For 10 crystals that contain nitrogen, the formation energy and volume per atom were calculated with r2SCAN, using the unnamed plane-wave code, and are collected in the table below.

| crystal | formation energy (eV/atom) | volume per atom (Å³) |
|---|---|---|
| ScAlAsN (P3m1) | −1.224 | 18.0 |
| AlGa2InAs2N2 (Cm) | −0.334 | 17.5 |
| Ti4V2CN (P-3m1) | −0.657 | 13.0 |
| MgHfN2 (P3m1) | −1.571 | 12.4 |
| Sr2H3NO6 (P-62m) | −1.695 | 11.2 |
| HfNbN2 (P6_3/mmc) | −1.502 | 11.1 |
| YAl3B2N6 (P3m1) | −0.514 | 10.7 |
| Zr2Ti3MoN6 (Cm) | −1.639 | 10.5 |
| Hf2TiCrN4 (P2/m) | −1.575 | 10.4 |
| TaMo3N4 (C2/m) | −0.649 | 10.2 |

The highest formation energy belongs to AlGa2InAs2N2, at −0.334 eV/atom. The lowest formation energy belongs to Sr2H3NO6, at −1.695 eV/atom. Sorting the crystals by volume per atom leaves the formation energy without any clear order, so the two appear unrelated in this set.

Hf2TiCrN4 and TaMo3N4 almost share a volume per atom (10.4 Å³, 10.2 Å³), while their formation energy values, −1.575 eV/atom and −0.649 eV/atom, lie clearly apart. Among the crystals, 3 contain aluminium. Their mean formation energy is −0.691 eV/atom, while the other crystals have a mean of −1.327 eV/atom.